The table lists the maximum zone-centre phonon frequency without LO shift and heat capacity at 300 K of 13 crystals of space group P-6m2, calculated with PET-OMAD-S in UPET.

| crystal | max. phonon at Γ, no LO shift (cm⁻¹) | isobaric heat capacity at 300 K (J/(K·mol of atoms)) |
|---|---|---|
| NiRu2Mo | 245.92 | 23.80 |
| VWN2 | 595.07 | 18.70 |
| BaLiAs | 345.87 | 23.79 |
| TiNbC2 | 618.14 | 17.95 |
| ZrHfN2 | 635.56 | 19.79 |
| NiIrRu2 | 259.43 | 23.59 |
| Al3Ag | 311.61 | 23.93 |
| Al2CuPt | 343.46 | 23.59 |
| Ta2VN3 | 625.26 | 18.69 |
| TiVC2 | 708.05 | 17.29 |
| Ta2MoN3 | 583.20 | 19.59 |
| Al2CuAg | 282.24 | 24.48 |
| NiRh3 | 268.61 | 23.93 |

- Crystals with a higher maximum zone-centre phonon frequency without LO shift tend to have a lower heat capacity at 300 K.
- Al3Ag runs against this trend: its maximum zone-centre phonon frequency without LO shift is higher than that of NiIrRu2 (311.61 cm⁻¹ against 259.43 cm⁻¹), yet its heat capacity at 300 K, at 23.93 J/(K·mol of atoms), is higher than the 23.59 J/(K·mol of atoms) of NiIrRu2.
- Averaged over the 3 entries that contain vanadium, the heat capacity at 300 K is 18.23 J/(K·mol of atoms). For the rest it is 22.44 J/(K·mol of atoms).
- The highest heat capacity at 300 K in the table belongs to Al2CuAg (24.48 J/(K·mol of atoms)), the lowest to TiVC2 (17.29 J/(K·mol of atoms)).